Calculations with PBE in FLEUR MaX-R8.1 supplied the band gaps for the 9 crystals that contain magnesium listed here. Before these calculations, the structures were relaxed with a different method, PBEsol. The mean atomic mass is included for reference. It depends only on the formula and not on any calculation.

\begin{tabular}{lrrr}
\hline
crystal & structure & mean atomic mass (u) & band gap (eV) \\
\hline
MgCuBi & half-Heusler & 98.9 & 0.0 \\
NaMgF3 & cubic perovskite & 20.9 & 6.1 \\
Mg3PCl3 & Pm-3m & 30.0 & 2.4 \\
Sr2MgH6 & P-3m1 & 22.8 & 2.7 \\
MgZnIn4O8 & F-43m & 48.4 & 1.7 \\
SrMgSi & P-6m2 & 46.7 & 0.0 \\
MgSnN2 & R3m & 42.8 & 0.0 \\
Mg2GeO4 & spinel & 26.5 & 3.3 \\
Mg4SO3 & Pm-3m & 22.2 & 3.8 \\
\hline
\end{tabular}

Broadly speaking, band gap and mean atomic mass move in opposite directions in this table. The tendency does not hold everywhere. For MgZnIn4O8, the band gap is 1.7 eV, above the 0.0 eV of MgSnN2, but the mean atomic mass of MgZnIn4O8, 48.4 u, is higher than that of MgSnN2, 42.8 u.